### Calculated density of states near the Fermi level, degree of spin polarisation near the Fermi level, Fermi velocity and maximum atomic spin moment of crystals that contain iron

Calculations with LDA (VWN), performed in FLEUR MaX-R8.1, provide the density of states near the Fermi level, degree of spin polarisation near the Fermi level, Fermi velocity and maximum atomic spin moment of the 11 crystals that contain iron shown below. Structural relaxation preceded the calculations and was carried out with PBE.

```
crystal    structure  DOS within 0.2 eV of the Fermi level (states/eV per atom)  degree of spin polarisation (%)  mean Fermi velocity (×10⁵ m/s)  max. spin moment of an atom (μB)
MnFePt2        I-4m2                                                      0.801                               57                           2.912                             3.372
MnFeNi2         Pmmm                                                      1.121                               27                           2.560                             3.069
FeCo2Pd         P4mm                                                      0.910                               61                           3.226                             2.771
FeCo       CsCl type                                                      0.811                               60                           3.509                             2.731
Fe3Pt     Cu3Au type                                                      1.214                               45                           3.040                             2.655
FeRu            Cmmm                                                      1.411                                3                           3.506                             2.568
Fe2CoCu         P2/m                                                      0.958                               49                           2.679                             2.467
Mn2FeCo        F-43m                                                      1.313                               53                           1.667                             2.464
FeRu       CsCl type                                                      1.427                               21                           3.646                             2.452
FeNiPtRe        Pmmm                                                      1.423                                5                           2.408                             1.714
FeSb       NiAs type                                                      1.007                               43                           2.891                             1.321
```

The Fermi velocity and the maximum atomic spin moment of these crystals show no evident connection. A mean Fermi velocity of 2.380 ×10⁵ m/s is found for the 3 crystals that contain manganese, against 3.113 ×10⁵ m/s for all others in the table.